Calculations with r2SCAN+rVV10, performed in the unnamed code, provide the mean nearest-neighbour distance, net spin moment per atom and formation energy of the 6 crystals that contain copper gathered in the following table. Unlike the other columns, the mean atomic mass is fixed by the formula and needs no calculation.

| crystal | mean nearest-neighbour distance (Å) | net moment per atom (μB) | mean atomic mass (u) | formation energy (eV/atom) |
|---|---|---|---|---|
| Fe7Cu (Fm-3m) | 2.56 | 2.417 | 56.8 | 0.11 |
| Cu2ReCl6 (R-3) | 2.24 | 0.333 | 58.4 | -0.79 |
| CrCuBr4 (P2/m) | 2.54 | 0.500 | 72.5 | -0.98 |
| KMnCuCl6 (P312) | 2.47 | 0.559 | 41.1 | -1.35 |
| Sr3Fe2CuO6 (P4/mmm) | 2.12 | 0.638 | 44.5 | -2.18 |
| Sr4MnCuO6 (C2/m) | 2.11 | 0.333 | 47.1 | -2.56 |

In most cases, a crystal with a higher formation energy than another also has a larger mean nearest-neighbour distance. Not every pair follows this pattern. Although Cu2ReCl6 has a higher formation energy than CrCuBr4, -0.79 eV/atom versus -0.98 eV/atom, its mean nearest-neighbour distance of 2.24 Å is smaller than that of CrCuBr4, which is 2.54 Å.